The following table holds results for 9 crystals that contain oxygen, namely their density and volume per atom. These were computed with PET-OMat-S in UPET 0.3.1.

\begin{tabular}{lrrr}
\hline
crystal & structure & density (g/cm³) & volume per atom (Å³) \\
\hline
NaLaHf2O6 & Fm-3m & 7.4 & 13.84 \\
TiVO4 & P2 & 2.3 & 20.02 \\
CaGeO3 & R-3c & 3.6 & 14.90 \\
HfNb3O8 & C2/m & 6.5 & 12.46 \\
CrPbO4 & Cmmm & 7.3 & 12.19 \\
VMn2AlO6 & R3 & 4.6 & 10.27 \\
VAl2SbO8 & P3m1 & 2.1 & 22.91 \\
TaNbO5 & Cmcm & 4.3 & 19.46 \\
WMoTeO9 & P-3m1 & 5.5 & 14.00 \\
\hline
\end{tabular}

The volume per atom mostly runs against the density, so that a higher density tends to come with a smaller volume per atom. VMn2AlO6 and NaLaHf2O6 are one counterexample. The density of NaLaHf2O6 (7.4 g/cm³) is higher than that of VMn2AlO6 (4.6 g/cm³), but the volume per atom of NaLaHf2O6 (13.84 Å³) is larger than that of VMn2AlO6 (10.27 Å³). The atoms of NaLaHf2O6 take up more room than those of VMn2AlO6, yet NaLaHf2O6 is denser. The reason is the mean atomic mass, which is 61 u for NaLaHf2O6 and 28 u for VMn2AlO6. Since density is this mass divided by the volume per atom, the heavier atoms outweigh the larger volume.